# Calculated minimum direct gap, density and lattice parameter a of crystals of space group Imma

We calculated the minimum direct gap, density and lattice parameter a of 6 crystals of space group Imma with r2SCAN, using the unnamed code, and collect the results in the table below.

| crystal | minimum direct gap (eV) | density (g/cm³) | a (Å) |
|---|---|---|---|
| BaHfTi2O7 | 3.0 | 6.4 | 6.8944 |
| HfSnS4 | 0.8 | 5.0 | 7.3129 |
| Ca3GeS | 0.9 | 2.6 | 7.2876 |
| Nb2ZnCdO7 | 2.6 | 5.8 | 7.1842 |
| Ca3SiO | 0.3 | 2.6 | 6.6360 |
| LuYZr2O7 | 3.2 | 6.5 | 7.3849 |

The minimum direct gap ranges from 0.3 eV for Ca3SiO to 3.2 eV for LuYZr2O7. For the majority of entries, a crystal whose density is higher than that of another also has a larger minimum direct gap. Comparing HfSnS4 and Ca3GeS shows a deviation from this behaviour, since HfSnS4 combines a higher density (5.0 g/cm³ against 2.6 g/cm³) with a minimum direct gap that is smaller (0.8 eV against 0.9 eV).